## Data for crystals of four elements: calculated density and effective electron mass

The following data cover 20 crystals of four elements. For each, the table gives the density and effective electron mass, calculated with r2SCAN in the unnamed plane-wave code.

```
crystal             density (g/cm³)  electron mass (mₑ)
ScGa2BN4 (P3m1)               4.816               0.780
Ga3InSbAs3 (Cm)               5.435               0.028
Al3InSb2P2 (R3m)              3.985               0.141
BeAg2SnSe4 (I-4)              5.584               0.123
BaSrZr2O6 (I-42m)             5.809               0.703
Sc2TaNbO8 (C2)                6.197               2.349
TaNbSb2O10 (Pm)               5.864               0.553
SrCaCd4As4 (C2/m)             5.809               0.072
BaSrZn2O4 (Amm2)              5.948               0.342
Al2CuAsTe2 (I-4m2)            4.803               0.247
MgCu2SiSe4 (I-42m)            4.689               0.161
ScZrTaO6 (P4_2nm)             6.258               1.485
Sr6SeCN2 (P4/mmm)             4.240               0.101
AlGa2In3N6 (Cm)               6.233               0.126
Cd2SiSnO6 (R3)                6.684               0.247
NaHf2BiO6 (R3)                8.485               0.576
LaScBr4Cl2 (Pm)               3.744               1.986
Zr2TiSnO8 (I-42m)             5.990               1.390
CsKGe2I6 (R3m)                4.026               0.315
Zn5PbTe5S (P3m1)              5.678               0.746
```

Among these crystals the density is highest for NaHf2BiO6 and lowest for LaScBr4Cl2, with values of 8.485 g/cm³ and 3.744 g/cm³. No clear connection between the effective electron mass and the density can be seen in these data.